We calculated the effective electron mass and band gap of 6 crystals with the wurtzite structure with TASK, using GPAW, and the results are listed below. The crystal structures had been relaxed with PBEsol before these calculations. The mean atomic mass does not come out of the calculations but follows from the chemical formula.

| crystal | electron mass (mₑ) | band gap (eV) | mean atomic mass (u) |
|---|---|---|---|
| InN | 0.05 | 0.5 | 64.4 |
| CdS | 0.22 | 2.7 | 72.2 |
| GaN | 0.20 | 3.1 | 41.9 |
| AlN | 0.32 | 5.8 | 20.5 |
| BN | 0.39 | 6.3 | 12.4 |
| BeO | 0.57 | 9.9 | 12.5 |

If you compare pairs of crystals, the one with the larger band gap mostly also has the larger effective electron mass. Compare GaN with CdS: GaN has a larger band gap (3.1 eV versus 2.7 eV), and still its effective electron mass of 0.20 mₑ is smaller than the 0.22 mₑ of CdS.